**Calculated gap between filled and empty levels and outward shift of the neighbours of point defects in crystals that contain cadmium**

VASP calculations at the PBE level gave the gap between filled and empty levels and outward shift of the neighbours of 12 point defects in crystals that contain cadmium shown in the table.

```json
[
  {"crystal": "MgZn2Cd3S6", "crystal structure": "P3m1", "defect": "Mg-on-S antisite (site 4 of 6), cell of 36 atoms", "gap between filled and empty levels (eV)": 0.17, "mean outward shift of neighbours (Å)": 0.907},
  {"crystal": "CdNiO2", "crystal structure": "R-3m", "defect": "Cd vacancy, cell of 31 atoms", "gap between filled and empty levels (eV)": 0.00, "mean outward shift of neighbours (Å)": 0.174},
  {"crystal": "CdPb5TeS5", "crystal structure": "Cm", "defect": "Pb vacancy (site 3 of 5), cell of 23 atoms", "gap between filled and empty levels (eV)": 0.00, "mean outward shift of neighbours (Å)": 0.061},
  {"crystal": "Cd3SeS2", "crystal structure": "P3m1", "defect": "S-on-Se antisite, cell of 24 atoms", "gap between filled and empty levels (eV)": 0.74, "mean outward shift of neighbours (Å)": -0.080},
  {"crystal": "ZnCd3Se2S2", "crystal structure": "P3m1", "defect": "S-on-Se antisite (next to 3 Cd and 1 Zn), cell of 32 atoms", "gap between filled and empty levels (eV)": 0.79, "mean outward shift of neighbours (Å)": -0.083},
  {"crystal": "Cd5HgTe6", "crystal structure": "P3m1", "defect": "Te vacancy (site 5 of 6), cell of 35 atoms", "gap between filled and empty levels (eV)": 0.47, "mean outward shift of neighbours (Å)": -0.084},
  {"crystal": "ZnCdSn2O6", "crystal structure": "R3", "defect": "Zn-on-Cd antisite, cell of 40 atoms", "gap between filled and empty levels (eV)": 1.07, "mean outward shift of neighbours (Å)": -0.093},
  {"crystal": "Li2CdGeO4", "crystal structure": "C222_1", "defect": "O vacancy (next to 1 Ge), cell of 31 atoms", "gap between filled and empty levels (eV)": 2.37, "mean outward shift of neighbours (Å)": -0.123},
  {"crystal": "Cd5Te3Se2", "crystal structure": "Cm", "defect": "Te vacancy (site 2 of 3), cell of 29 atoms", "gap between filled and empty levels (eV)": 0.91, "mean outward shift of neighbours (Å)": -0.134},
  {"crystal": "Mg3Cd3Te2SeS3", "crystal structure": "P31m", "defect": "Se-on-Te antisite, cell of 36 atoms", "gap between filled and empty levels (eV)": 1.05, "mean outward shift of neighbours (Å)": -0.149},
  {"crystal": "ZnCd3S4", "crystal structure": "P-43m", "defect": "Zn-on-Cd antisite, cell of 32 atoms", "gap between filled and empty levels (eV)": 1.20, "mean outward shift of neighbours (Å)": -0.163},
  {"crystal": "CdS", "crystal structure": "wurtzite", "defect": "S vacancy, cell of 35 atoms", "gap between filled and empty levels (eV)": 1.50, "mean outward shift of neighbours (Å)": -0.260}
]
```

With 0.907 Å, the Mg-on-S antisite in MgZn2Cd3S6 has the largest outward shift of the neighbours in the table, while the S vacancy in CdS has the smallest, -0.260 Å. Crystals with a larger outward shift of the neighbours mostly have a smaller gap between filled and empty levels. This does not hold for the Zn-on-Cd antisite in ZnCdSn2O6 and the Te vacancy in Cd5Te3Se2: the Zn-on-Cd antisite in ZnCdSn2O6 has the larger outward shift of the neighbours of the two, -0.093 Å compared with -0.134 Å, while its gap between filled and empty levels of 1.07 eV is larger than the 0.91 eV of the Te vacancy in Cd5Te3Se2.